Table of work function and surface energy for films that contain tantalum

We calculated the work function and surface energy of 6 films that contain tantalum with PBE, using PySCF, and collected the results in this table.

| crystal | crystal structure | film | work function (eV) | surface energy (J/m²) |
|---|---|---|---|---|
| TaB(110) | rock salt | 11.4 Å | 4.31 | 4.2 |
| TaW(110) | CsCl type | 11.5 Å | 4.90 | 2.9 |
| TaNbRu2(110) | P4/mmm | 4.3 Å | 4.48 | 2.4 |
| TaAs(100) | I4_1md | 5.2 Å | 4.65 | 2.3 |
| TaNb2(001) | Fmmm | 21.1 Å | 4.76 | 2.1 |
| TaAg3(111) | Cu3Au type | 9.6 Å | 4.40 | 0.9 |

The work function ranges from 4.31 eV for TaB(110) up to 4.90 eV for TaW(110). Sorting by work function doesn't bring the surface energy into any clear order here.